Here we turn to 7 hydrogen interstitials in crystals that contain antimony, whose maximum shift of a host atom and defect formation energy were calculated with SevenNet-0. All calculations were made in SevenNet 0.13.0, and the table below sets out the results.

```
crystal    crystal structure                            defect  max. shift of a host atom (Å)  defect formation energy (eV)
HfTiCuSb3               Pmm2  H interstitial, cell of 25 atoms                          0.121                          -0.4
Nb5Sb4                  I4/m  H interstitial, cell of 28 atoms                          0.150                          -0.4
K2NbSbO6                Pmm2  H interstitial, cell of 31 atoms                          0.263                          -0.1
ZrCoSb          half-Heusler  H interstitial, cell of 25 atoms                          0.164                           0.4
GaInSbP               P222_1  H interstitial, cell of 33 atoms                          0.571                           0.6
Ga4InSb5                 R3m  H interstitial, cell of 31 atoms                          0.544                           0.6
Al2SbAs                P-4m2  H interstitial, cell of 33 atoms                          0.466                           0.6
```

The defect formation energy tends to follow the maximum shift of a host atom. Crystals whose maximum shift of a host atom is larger mostly show a higher defect formation energy, though not in every case. Exceptions exist, and the H interstitial in K2NbSbO6 and the H interstitial in ZrCoSb provide one. Although the H interstitial in K2NbSbO6 has the larger maximum shift of a host atom of the two, 0.263 Å against 0.164 Å, its defect formation energy of -0.1 eV is lower than that of the H interstitial in ZrCoSb, 0.4 eV. The largest maximum shift of a host atom in the table belongs to the H interstitial in GaInSbP (0.571 Å), the smallest to the H interstitial in HfTiCuSb3 (0.121 Å). The defect energies assume neutral defects, with atoms exchanged with the pure elements.